**Results on surface energy and mean nearest-neighbour distance for films that contain chromium**

The table below lists surface energy and mean nearest-neighbour distance for 13 films that contain chromium, all calculated at the MACE-MPA-0 level with MACE 0.3.16.

| crystal | crystal structure | film | surface energy (J/m²) | mean nearest-neighbour distance (Å) |
|---|---|---|---|---|
| CrB(001) | Cmcm | 5.8 Å | 3.529 | 1.9217 |
| CrC(11-20) | WC type | 6.7 Å | 2.876 | 1.9645 |
| CrBe2(10-10) | P6_3/mmc | 10.9 Å | 2.765 | 2.1674 |
| TaCrC2(10-10) | R-3m | 4.4 Å | 2.745 | 2.0098 |
| TiCrAlC(10-10) | P-3m1 | 12.8 Å | 2.655 | 2.1492 |
| CrMo3N4(11-20) | P-6m2 | 4.2 Å | 1.997 | 1.9926 |
| CrP(001) | Pnma | 11.9 Å | 1.979 | 2.3146 |
| Cr2WSi6(001) | C222 | 19.2 Å | 1.749 | 2.4677 |
| YCrO3(100) | Pnma | 11.2 Å | 1.431 | 2.0335 |
| ZnCrFeCo(110) | F-43m | 8.2 Å | 1.402 | 2.4319 |
| TiCrN2(110) | P4/mmm | 8.3 Å | 1.049 | 2.0099 |
| Cr2SbAs(11-20) | P-6m2 | 3.8 Å | 0.720 | 2.5113 |
| TiCrSe2(10-10) | P-3m1 | 12.7 Å | 0.452 | 2.5817 |

Looking across the table, mean nearest-neighbour distance tends to fall as surface energy rises, although the trend is not strict. Against this trend, CrP(001) has a higher surface energy than TiCrN2(110) (1.979 J/m² and 1.049 J/m²), but its mean nearest-neighbour distance of 2.3146 Å is larger than the 2.0099 Å of TiCrN2(110).